### Crystals that contain oxygen: volume per atom and density

Below are the volume per atom and density of 10 crystals that contain oxygen. They come from optPBE-vdW calculations in VASP. The mean atomic mass is not a calculated result. It follows from the formula.

```
crystal,structure,volume per atom (Å³),mean atomic mass (u),density (g/cm³)
MgO2,Pa-3,9.73,18.77,3.2
Al2O3,R-3c,8.76,20.39,3.9
Al2O3,R-3,9.21,20.39,3.7
TiO2,P4_2/mnm,10.71,26.62,4.1
NiO,rock salt,9.38,37.35,6.6
Cu2O,Pn-3m,13.50,47.70,5.9
CdO,rock salt,13.73,64.20,7.8
HfO2,rutile,12.75,70.16,9.1
HfO2,P4_2/mnm,12.75,70.16,9.1
Sr3SnO,Pm-3m,27.68,79.51,4.8
```

A trend links the two properties. When the mean atomic mass is higher, the density is usually higher as well. Sr3SnO and CdO go against this trend. The mean atomic mass of Sr3SnO is higher (79.51 u against 64.20 u). Yet its density is lower: 4.8 g/cm³ against 7.8 g/cm³. The volume per atom of Sr3SnO is 27.68 Å³, compared with 13.73 Å³ for CdO. This outweighs the heavier atoms of Sr3SnO, so Sr3SnO is the less dense of the two.